**Computed maximum atomic spin moment and gap between filled and empty levels for hydrogen interstitials**

We calculated the maximum atomic spin moment and gap between filled and empty levels of 11 hydrogen interstitials with HSE06@PBE, using GPAW. The results are given in the table. All structures were first relaxed with PBE.

| crystal | crystal structure | defect | max. spin moment of an atom (μB) | gap between filled and empty levels (eV) |
|---|---|---|---|---|
| Li6ZnO4 | P4_2/nmc | H interstitial, cell of 45 atoms | 0.159 | 1.03 |
| Mg4Te3S | P3m1 | H interstitial, cell of 33 atoms | 0.163 | 1.22 |
| CaS | I4/mmm | H interstitial, −1.5% biaxial strain in the (001) plane, cell of 33 atoms | 0.145 | 1.42 |
| SrS | rock salt | H interstitial, cell of 33 atoms | 0.146 | 1.50 |
| WO3 | P4/nmm | H interstitial, cell of 33 atoms | 0.261 | 1.70 |
| ZnAl2O4 | spinel | H interstitial, cell of 29 atoms | 0.198 | 2.03 |
| MgZnAl4O8 | F-43m | H interstitial, cell of 29 atoms | 0.212 | 2.39 |
| NaHO | P2_1/m | H interstitial, cell of 25 atoms | 0.197 | 2.50 |
| MgZnF4 | Cmmm | H interstitial, −2% biaxial strain in the (001) plane, cell of 25 atoms | 0.240 | 3.27 |
| Li2BrCl | P4/mmm | H interstitial, cell of 33 atoms | 0.218 | 3.33 |
| BaLiGaF6 | P312 | H interstitial, cell of 28 atoms | 0.262 | 5.03 |

- In general, a larger maximum atomic spin moment goes with a larger gap between filled and empty levels, with some exceptions.
- The H interstitial in WO3 and the H interstitial in NaHO go against this tendency. The maximum atomic spin moment of the H interstitial in WO3 is larger (0.261 μB against 0.197 μB), yet its gap between filled and empty levels is smaller (1.70 eV against 2.50 eV).
- The H interstitial in Li6ZnO4 and the H interstitial in CaS likewise depart from the trend. Of the two, the H interstitial in Li6ZnO4 has the larger maximum atomic spin moment (0.159 μB and 0.145 μB). The gap between filled and empty levels of the H interstitial in Li6ZnO4 (1.03 eV) is nonetheless smaller than that of the H interstitial in CaS (1.42 eV).
- With almost equal maximum atomic spin moments (0.261 μB and 0.262 μB), the H interstitial in WO3 and the H interstitial in BaLiGaF6 still differ in gap between filled and empty levels: 1.70 eV against 5.03 eV.